Listed below are 11 films with (100) faces together with their work function and density of states near the Fermi level. Each value is the result of a PBEsol calculation performed in GPAW.

\begin{tabular}{lrrrr}
\hline
crystal & crystal structure & film & work function (eV) & DOS within 0.2 eV of the Fermi level (states/eV per atom) \\
\hline
CoNi2Si6(100) & I4/mmm & 7.6 Å & 5.0 & 0.257 \\
Ta2N3(100) & Pnma & 8.2 Å & 4.9 & 0.273 \\
TiPdSi2(100) & Pmn2\_1 & 9.8 Å & 4.4 & 0.461 \\
YAlSi(100) & Cmcm & 8.0 Å & 3.6 & 0.477 \\
HfTiSi3Ge(100) & C2 & 8.6 Å & 4.2 & 0.491 \\
Si2Sn(100) & – & 9 Å, Si at the surface & 4.7 & 0.623 \\
LaAl3Cu(100) & – & 8 Å, Cu at the surface & 4.0 & 0.631 \\
Hf3Ge2(100) & P4/mbm & 10.6 Å & 3.9 & 0.868 \\
TiMo(100) & Cmmm & 4.7 Å & 3.6 & 1.347 \\
Ba4Sr(100) & – & 11 Å, Ba at the surface & 2.4 & 1.350 \\
Hf4ZnAu(100) & C2/m & 11.4 Å & 4.1 & 1.433 \\
\hline
\end{tabular}

Crystals with a larger work function tend to have a lower density of states near the Fermi level, although the relation is not strict. The tendency does not hold for Hf4ZnAu(100) and YAlSi(100): with 4.1 eV the work function of Hf4ZnAu(100) is larger than the 3.6 eV of YAlSi(100), while the density of states near the Fermi level of Hf4ZnAu(100), 1.433 states/eV per atom, is higher than that of YAlSi(100), 0.477 states/eV per atom. At the two ends of the range in work function are Ba4Sr(100), with 2.4 eV, and CoNi2Si6(100), with 5.0 eV.